This table holds 15 crystals that contain strontium. Each row gives the formation energy, mean nearest-neighbour distance and band gap, calculated with PBEsol in VASP 6.6.1.

| crystal | structure | formation energy (eV/atom) | mean nearest-neighbour distance (Å) | band gap (eV) |
|---|---|---|---|---|
| BaSr3F8 | R-3m | -3.9294 | 2.4989 | 6.7 |
| Sr2HfTiO6 | P4/mbm | -3.3872 | 2.1079 | 2.0 |
| Sr2TiRuO6 | I4/m | -2.6210 | 2.0866 | 0.0 |
| SrMnAgAs2 | I-4m2 | -0.4665 | 2.7198 | 0.0 |
| BaSrZr2O6 | Pmma | -3.4084 | 2.1935 | 3.4 |
| SrEuAsI | R3m | -1.5216 | 3.0873 | 0.0 |
| Sr2Au2SiGe | Pmm2 | -0.6762 | 2.7634 | 0.0 |
| SrCaZrRuO6 | Pmmm | -2.5769 | 2.1371 | 0.0 |
| SrCoAsO2 | P4/mmm | -0.7355 | 2.2387 | 0.0 |
| SrIn2Si2 | P4mm | 0.0050 | 2.8140 | 0.0 |
| SrCa3Mg8 | P3m1 | -0.1083 | 3.2570 | 0.0 |
| Sr2ZrSnO6 | Pmm2 | -2.8453 | 2.1866 | 2.6 |
| Sr2TiFeO6 | Fm-3m | -2.6845 | 2.0436 | 0.0 |
| BaSrPb6 | Fm-3m | -0.3968 | 3.5219 | 0.0 |
| Ba2SrSi6 | P-3m1 | -0.4060 | 2.6830 | 0.0 |

The formation energy and the mean nearest-neighbour distance tend to rise together. A higher formation energy usually goes with a larger mean nearest-neighbour distance. An exception is Sr2TiRuO6 against BaSr3F8: Sr2TiRuO6 has the higher formation energy of the two (-2.6210 eV/atom against -3.9294 eV/atom), yet its mean nearest-neighbour distance of 2.0866 Å is smaller than that of BaSr3F8 (2.4989 Å).